## Data set: density, density of states at the Fermi level, mean nearest-neighbour distance and formation energy of crystals that contain zirconium

CP2K was used with PBE to calculate the density, density of states at the Fermi level, mean nearest-neighbour distance and formation energy of the 13 crystals that contain zirconium tabulated below. PBE usually gives volumes slightly larger than measured, and so densities slightly too low.

```
crystal	structure	density (g/cm³)	DOS at the Fermi level (states/eV per atom)	mean nearest-neighbour distance (Å)	formation energy (eV/atom)
ZrTa	Cmmm	11.161	1.68	2.951	0.166
ZrTaCu2	Pmma	10.091	1.08	2.599	0.041
Zr2SiGe	Pmmm	6.201	0.42	2.753	-0.580
ZrNbPb2O6	Pmm2	7.949	0.31	2.143	-2.205
ZrNbCu2	Pmma	7.817	1.20	2.614	0.026
ZrTiCu2	Pmma	6.776	1.03	2.608	-0.077
Sr2ZrRuO6	I4/m	5.727	0.28	2.148	-2.543
Zr2HfCN2	P3m1	8.978	0.31	2.295	-1.586
CaZrC4	P-1	3.740	0.25	1.667	-0.049
ZrC	rock salt	6.507	0.15	2.362	-0.939
ZrHfCu2	Pmma	9.435	0.90	2.655	-0.149
LaZrC4	C2/m	5.560	0.27	1.696	-0.144
SrZrC4	C2/m	4.354	0.28	1.700	-0.036
```

ZrTa has the highest density of states at the Fermi level of all entries, at 1.68 states/eV per atom. At the other end is ZrC, with 0.15 states/eV per atom. Sorting the table by density of states at the Fermi level shows that the mean nearest-neighbour distance is mostly larger where the density of states at the Fermi level is higher, though not in every case. The trend does not hold for SrZrC4 and ZrC. Although SrZrC4 has the higher density of states at the Fermi level of the two (0.28 states/eV per atom versus 0.15 states/eV per atom), its mean nearest-neighbour distance of 1.700 Å is smaller than that of ZrC (2.362 Å). ZrTaCu2 and Zr2SiGe also run against the trend. At 1.08 states/eV per atom, the density of states at the Fermi level of ZrTaCu2 is higher than that of Zr2SiGe, which is 0.42 states/eV per atom. Even so, ZrTaCu2 has the smaller mean nearest-neighbour distance: 2.599 Å, compared with 2.753 Å for Zr2SiGe. The mean density of states at the Fermi level is 1.05 states/eV per atom for the 4 crystals that contain copper and 0.44 states/eV per atom for those that do not.